**Screening results: mean nearest-neighbour distance and surface energy for films with (100) faces that contain aluminium**

Using UPET with PET-OMat-S, we computed the mean nearest-neighbour distance and surface energy for a set of 9 films with (100) faces that contain aluminium, listed in the table that follows.

| crystal | crystal structure | film | mean nearest-neighbour distance (Å) | surface energy (J/m²) |
|---|---|---|---|---|
| Al4GaAs5(100) | Imm2 | 6.1 Å | 2.464 | 0.714 |
| Y2AlNi2(100) | Immm | 8.3 Å | 2.578 | 1.344 |
| AlGaInSb3(100) | Imm2 | 6.7 Å | 2.731 | 0.448 |
| SrAl2In2(100) | Imm2 | 9.4 Å | 2.906 | 0.536 |
| Al4CuRu(100) | P4/nmm | 8.3 Å | 2.466 | 1.216 |
| InAlN2(100) | Pna2_1 | 11.4 Å | 1.923 | 1.604 |
| TaAl3(100) | I4/mmm | 5.8 Å | 2.719 | 1.967 |
| BaAl4(100) | I4/mmm | 6.8 Å | 2.851 | 0.698 |
| Al5Cd2(100) | I4/mmm | 5.9 Å | 2.771 | 0.569 |

SrAl2In2(100) stands out with the largest mean nearest-neighbour distance in the table (2.906 Å), and InAlN2(100) has the smallest mean nearest-neighbour distance (1.923 Å). As a rule, though not without exceptions, a crystal with a higher surface energy in this table has a smaller mean nearest-neighbour distance. An exception to this trend shows up with TaAl3(100) and Al4GaAs5(100). Although TaAl3(100) has the higher surface energy of the two (1.967 J/m² against 0.714 J/m²), its mean nearest-neighbour distance is larger, at 2.719 Å against 2.464 Å.